Volume per atom and maximum atomic spin moment of crystals that contain antimony

The table below holds calculated values of volume per atom and maximum atomic spin moment for 12 crystals that contain antimony. All of them come from PBE+U runs in VASP 6.6.1.

```
crystal       structure  volume per atom (Å³)  max. spin moment of an atom (μB)
Eu3Ag2Pd4Sb5       Pmmn                  24.0                              6.74
K2Co2Sb2O7         C2/m                  19.1                              2.94
Cr2Tl3SbO6         C2/m                  16.3                              2.99
VMn2SbO6            P-1                  14.3                              4.60
Mn2SbO5             P-1                  13.4                              3.98
Al2Fe2Sb2O9        Pbam                  13.2                              4.30
Gd2FeSbO7          Imma                  12.9                              6.84
Na2Cr3SbO8         R-3m                  12.2                              2.99
LiMn2SbO6          P4mm                  11.7                              3.19
LiNiSbO4           Imma                  11.5                              1.77
Mn2SbO6        P4_2/mnm                  11.0                              3.64
Mn5Fe2SbO12          Cm                  10.9                              4.29
```

The table reveals no clear link between the maximum atomic spin moment and the volume per atom. Mn5Fe2SbO12 shows the smallest volume per atom, 10.9 Å³, and Eu3Ag2Pd4Sb5 the largest, 24.0 Å³. Compare K2Co2Sb2O7 and Na2Cr3SbO8: similar maximum atomic spin moments (2.94 μB, 2.99 μB), clearly different volumes per atom (19.1 Å³, 12.2 Å³).